Point defects in crystals that contain sulfur: defect formation energy and maximum shift of a host atom

All values in the table are calculated results: the defect formation energy and maximum shift of a host atom of 8 point defects in crystals that contain sulfur, obtained with SevenNet-0+D3(BJ) in SevenNet.

<table>
<tr><th>crystal</th><th>crystal structure</th><th>defect</th><th>defect formation energy (eV)</th><th>max. shift of a host atom (Å)</th></tr>
<tr><td>TiSn2Se2S4</td><td>P3m1</td><td>Ti interstitial, cell of 37 atoms</td><td>-2.811</td><td>0.2</td></tr>
<tr><td>W3MoSe5S3</td><td>P3m1</td><td>S-on-Se antisite (site 2 of 5), cell of 36 atoms</td><td>-0.522</td><td>0.1</td></tr>
<tr><td>GeS2</td><td>Ibam</td><td>S vacancy, −2.4% biaxial strain in the (001) plane, cell of 35 atoms</td><td>0.846</td><td>0.3</td></tr>
<tr><td>Zn3SeS2</td><td>I-4m2</td><td>S interstitial, −1.5% biaxial strain in the (001) plane, cell of 31 atoms</td><td>1.738</td><td>1.0</td></tr>
<tr><td>SnS2</td><td>CdI2 type</td><td>S interstitial, cell of 28 atoms</td><td>1.770</td><td>0.8</td></tr>
<tr><td>W4Te3S5</td><td>Pm</td><td>Te vacancy (site 1 of 3), cell of 23 atoms</td><td>1.845</td><td>0.2</td></tr>
<tr><td>Ga4Se3S</td><td>Imm2</td><td>Se vacancy (site 1 of 3), cell of 31 atoms</td><td>2.294</td><td>0.2</td></tr>
<tr><td>MoS2</td><td>P6_3/mmc</td><td>Mo vacancy, +1.5% biaxial strain in the (0001) plane, cell of 23 atoms</td><td>2.725</td><td>0.1</td></tr>
</table>

In this table we could not see any clear relation between the defect formation energy and the maximum shift of a host atom. We split the table into the 4 crystals that contain selenium and the others. The mean defect formation energy is 0.175 eV for the first group and 1.796 eV for the second. We consider neutral defects only, with energies taken relative to the pure elements as the source and sink of atoms.